Table of band gaps for crystals of space group Cm

We now look at 13 crystals of space group Cm. Their band gaps, as given below, come from mBJ calculations carried out in VASP 6.6.1. The crystal structures used here had been relaxed beforehand with PBE. Unlike the other columns, the mean atomic mass needs no calculation of the crystal. The formula fixes it.

```
crystal     mean atomic mass (u)  band gap (eV)
LuScAlGaO6                 41.26            5.3
TaNbAl2O8                  37.98            4.4
Mg2SiSnO6                  29.14            4.1
Zn2CdSe2S                  72.20            2.4
AlGaInN3                   42.26            2.3
YAl2In2N5                  44.25            2.2
Ga3InN4                    47.50            2.0
AlGaInP3                   50.74            1.9
In4AsP3                    78.39            1.1
AlGaInAs3                  72.72            1.0
GeSnTeS                    87.75            0.8
Cd2HgO3                    78.90            0.7
AlGaInSb3                  96.13            0.4
```

There is a general tendency for the mean atomic mass to be lower in crystals whose band gap is larger. Compare LuScAlGaO6 with Mg2SiSnO6. Although the band gap of LuScAlGaO6 (5.3 eV) is larger than that of Mg2SiSnO6 (4.1 eV), the mean atomic mass of LuScAlGaO6 (41.26 u) is higher than that of Mg2SiSnO6 (29.14 u). Likewise, Zn2CdSe2S and YAl2In2N5 do not follow the tendency. With 2.4 eV, the band gap of Zn2CdSe2S is larger than the 2.2 eV of YAl2In2N5, but its mean atomic mass of 72.20 u is higher than the 44.25 u found for YAl2In2N5. The largest band gap in the table belongs to LuScAlGaO6 (5.3 eV). The smallest band gap belongs to AlGaInSb3 (0.4 eV).